For 14 crystals of three elements, density and formation energy were computed at the PET-OMat-S level using UPET 0.3.1 and are summarized in the table.

| crystal | structure | density (g/cm³) | formation energy (eV/atom) |
|---|---|---|---|
| Ta3CN2 | Ima2 | 13.726 | −0.91 |
| Pt2SiGe | P2_1/m | 12.654 | −0.57 |
| Ta2AlC3 | Cmcm | 10.859 | −0.32 |
| TiCu2Au | P4/mmm | 10.552 | −0.11 |
| TaMo5N6 | Cm | 10.002 | −0.54 |
| Zr2NiPt | Amm2 | 9.983 | −0.78 |
| Pd6SiGe2 | P-6 | 9.886 | −0.58 |
| LaPtSi | I4_1md | 8.953 | −1.15 |
| Nb3Cr2N5 | C2/m | 7.385 | −0.73 |
| Zn3Hg2S5 | R3m | 5.530 | −0.51 |
| LuMg2B6 | Cmmm | 5.215 | −0.31 |
| TiAl2Co | Pmn2_1 | 4.744 | −0.40 |
| SrZrSi2 | Amm2 | 4.234 | −0.43 |
| ZrSi2N4 | P2_1/m | 3.828 | −1.16 |

Ta3CN2 has the highest density in the table (13.726 g/cm³), and ZrSi2N4 has the lowest density (3.828 g/cm³). No clear relation between formation energy and density is apparent in this set. Formation energy is almost the same for LaPtSi and ZrSi2N4 (−1.15 eV/atom, −1.16 eV/atom), whereas their density values are 8.953 g/cm³ and 3.828 g/cm³.